For 6 films with (10-10) faces we calculated the work function and density of states near the Fermi level with PBEsol in SIESTA 5.4.2, and the results are in the table below. All geometries were relaxed with LDA beforehand.

| crystal | crystal structure | film | work function (eV) | DOS within 0.2 eV of the Fermi level (states/eV per atom) |
|---|---|---|---|---|
| Pd2Si(10-10) | P-62m | 16.7 Å | 4.7 | 0.21 |
| NbSiC2(10-10) | P6_3mc | 8.2 Å | 3.6 | 0.27 |
| ScRuGe(10-10) | P-62m | 17.8 Å | 3.6 | 0.49 |
| MoP(10-10) | NiAs type | 8.3 Å | 4.8 | 0.64 |
| NiCu(10-10) | R-3m | 4.9 Å | 4.8 | 1.31 |
| NiPt(10-10) | R-3m | 4.6 Å | 5.3 | 1.75 |

The density of states near the Fermi level ranges from 0.21 states/eV per atom for Pd2Si(10-10) up to 1.75 states/eV per atom for NiPt(10-10). On the whole, the work function and the density of states near the Fermi level go up together: a larger work function tends to come with a higher density of states near the Fermi level. Pd2Si(10-10) and ScRuGe(10-10) do not follow this. The work function of Pd2Si(10-10) is larger (4.7 eV versus 3.6 eV), but its density of states near the Fermi level of 0.21 states/eV per atom is lower than the 0.49 states/eV per atom of ScRuGe(10-10).